### Table of elastic constant C44, density and shear modulus for crystals that contain tellurium

Below are 13 crystals that contain tellurium. For each, the table gives elastic constant C44, density and shear modulus as calculated with MACE-MPA-0 in MACE 0.3.16.

\begin{tabular}{lrrrr}
\hline
crystal & structure & C44 (GPa) & density (g/cm³) & shear modulus (GPa) \\
\hline
Fe5CoTe6 & P-3m1 & 53.0 & 8.34 & 47.7 \\
AuSbTe2 & R3m & 11.4 & 8.21 & 12.5 \\
CdPb2Te3 & P-3m1 & 18.7 & 7.62 & 15.5 \\
Hg4TeSe2S & P3m1 & 11.8 & 7.37 & 13.3 \\
NbTe4 & P4/mcc & 23.2 & 6.80 & 25.8 \\
LuTiTeO6 & P312 & 82.1 & 6.51 & 64.7 \\
HfSnTe4 & I-4 & 7.5 & 5.65 & 6.6 \\
SrEuTeSe & R3m & 32.3 & 5.59 & 25.4 \\
Cd2TeS & R3m & 11.9 & 5.10 & 13.7 \\
Zn5CdTeS5 & P3m1 & 14.7 & 4.51 & 20.2 \\
Mg2AlCuTe4 & I-42m & 21.5 & 4.31 & 15.6 \\
CaZnTeSe & P3m1 & 4.3 & 3.90 & 7.4 \\
Ti3Ag2P6TeO24 & R3 & 41.9 & 3.55 & 40.1 \\
\hline
\end{tabular}

For shear modulus, the top value is 64.7 GPa, for LuTiTeO6. The bottom value is 6.6 GPa, for HfSnTe4. Shear modulus and elastic constant C44 tend to rise together. Where the shear modulus is higher, the elastic constant C44 is mostly higher. NbTe4 goes against this: its shear modulus is higher than that of SrEuTeSe (25.8 GPa against 25.4 GPa), yet its elastic constant C44 is lower (23.2 GPa against 32.3 GPa).